**A table of density, lattice parameter a and formation energy for crystals of space group C222 that contain nickel**

The values in the following table, the density, lattice parameter a and formation energy of 11 crystals of space group C222 that contain nickel, were obtained from PBEsol calculations in VASP 6.6.1. The mean atomic mass listed here follows from the formula and is not an outcome of the calculations.

\begin{tabular}{lrrrr}
\hline
crystal & density (g/cm³) & a (Å) & formation energy (eV/atom) & mean atomic mass (u) \\
\hline
TiAl8Ni3 & 4.088 & 5.0241 & -0.28 & 36.7 \\
Al4Ni2Mo3 & 6.775 & 4.6848 & -0.02 & 57.0 \\
CdNiBi8 & 10.727 & 6.6737 & 0.05 & 184.3 \\
NiCuSn8 & 7.828 & 6.2851 & -0.10 & 107.2 \\
CdNiGe8 & 6.925 & 5.9723 & 0.11 & 75.2 \\
ZrHfCo2Ni2Si4 & 7.770 & 5.2268 & -0.84 & 61.7 \\
ZrNi3Si8 & 5.097 & 4.7553 & -0.17 & 41.0 \\
NiAuSn8 & 8.515 & 6.4000 & -0.15 & 120.5 \\
NiAgSn8 & 7.862 & 6.4077 & -0.10 & 111.6 \\
CoNiSn8 & 8.086 & 6.2425 & -0.14 & 106.7 \\
NiSn8Sb & 7.397 & 6.5473 & -0.05 & 113.0 \\
\hline
\end{tabular}

The lattice parameter a and the mean atomic mass largely go together: a larger lattice parameter a usually comes with a higher mean atomic mass. TiAl8Ni3 and Al4Ni2Mo3 provide a counterexample. The lattice parameter a of TiAl8Ni3 is larger (5.0241 Å against 4.6848 Å), but the mean atomic mass of TiAl8Ni3 is lower (36.7 u against 57.0 u). If we separate the 5 crystals that contain tin from the rest, their mean lattice parameter a is 6.3765 Å, compared with 5.3895 Å for the rest.